We start from 7 crystals of space group P3m1. For each of them the table gives the effective hole mass, effective electron mass, minimum direct gap and formation energy, calculated at the revPBE level with GPAW.

| crystal | hole mass (mₑ) | electron mass (mₑ) | minimum direct gap (eV) | formation energy (eV/atom) |
|---|---|---|---|---|
| Zn2TeSe | 0.211 | 0.09 | 0.518 | −0.564 |
| B2PN | 0.327 | 0.43 | 0.851 | −0.152 |
| GaBP2 | 0.319 | 0.32 | 0.855 | −0.107 |
| Al2GaInN4 | 0.625 | 0.18 | 1.130 | −0.538 |
| MgZn2SeS2 | 0.387 | 0.17 | 1.632 | −0.942 |
| YAl2GaN4 | 0.868 | 0.24 | 2.392 | −0.857 |
| ScAl2GaN4 | 0.719 | 0.27 | 2.925 | −0.991 |

In most cases, the crystal with the larger minimum direct gap has the lower formation energy. A counterexample is found in GaBP2 and Zn2TeSe: 0.855 eV against 0.518 eV in minimum direct gap, so GaBP2 has the larger minimum direct gap, but −0.107 eV/atom against −0.564 eV/atom in formation energy, so its formation energy is higher. The formation energy ranges from −0.991 eV/atom for ScAl2GaN4 to −0.107 eV/atom for GaBP2. If we take only the 3 crystals that contain aluminium, we find a mean formation energy of −0.795 eV/atom, compared with −0.441 eV/atom for all others.